# Calculated volume per atom and Young's modulus for crystals that contain silver

Below are volume per atom and Young's modulus of 9 crystals that contain silver. All values come from SevenNet-0 calculations run in SevenNet 0.13.0.

```
crystal          structure  volume per atom (Å³)  Young's modulus (GPa)
In4Ni5Cu2Ag2Pd3         Cm                 15.15                     70
CoNiCu4Ag2          P4/nmm                 13.26                     75
In8Cu2AgAu            P422                 21.91                     10
SrMnAgAs2            I-4m2                 22.82                     38
ScAgF4                R-3m                 13.70                     37
MnAl4Ag             I4/mmm                 17.04                     90
Co2CuAg              P-6m2                 13.18                    130
Co3Ni4Ag              P2/m                 11.74                    166
PrAl2Ag2            P4/nmm                 20.96                     40
```

- Where the volume per atom is larger, the Young's modulus is lower in most cases.
- MnAl4Ag and ScAgF4 run against this: MnAl4Ag has the larger volume per atom (17.04 Å³ against 13.70 Å³), yet its Young's modulus is higher, 90 GPa against 37 GPa.
- Of the entries, 3 contain cobalt. Their volume per atom averages 12.73 Å³, that of the others 18.60 Å³.
- The volume per atom ranges from 11.74 Å³ for Co3Ni4Ag to 22.82 Å³ for SrMnAgAs2.